**Crystals of two elements: maximum zone-centre phonon frequency without LO shift and mean nearest-neighbour distance**

The maximum zone-centre phonon frequency without LO shift and mean nearest-neighbour distance of 7 crystals of two elements are shown below. They were computed with SIESTA 5.4.2 at the RPBE level.

| crystal | max. phonon at Γ, no LO shift (cm⁻¹) | mean nearest-neighbour distance (Å) |
|---|---|---|
| FeSi2 (P4/mmm) | 539.4 | 2.360 |
| TiO2 (I4_1/amd) | 588.2 | 1.962 |
| InS (rock salt) | 105.1 | 2.897 |
| WMo (CsCl type) | 178.1 | 2.761 |
| Al2Mo (CdI2 type) | 396.6 | 2.625 |
| ZrO2 (P4_2/nmc) | 612.9 | 2.087 |
| TiN (rock salt) | 492.3 | 2.138 |

- InS has the largest mean nearest-neighbour distance in the table (2.897 Å). The smallest belongs to TiO2 (1.962 Å).
- The mean nearest-neighbour distance and the maximum zone-centre phonon frequency without LO shift tend to move in opposite directions. A larger mean nearest-neighbour distance usually goes with a lower maximum zone-centre phonon frequency without LO shift.
- FeSi2 goes against this tendency when set beside TiN. Its mean nearest-neighbour distance is larger (2.360 Å against 2.138 Å). Its maximum zone-centre phonon frequency without LO shift is higher (539.4 cm⁻¹ against 492.3 cm⁻¹).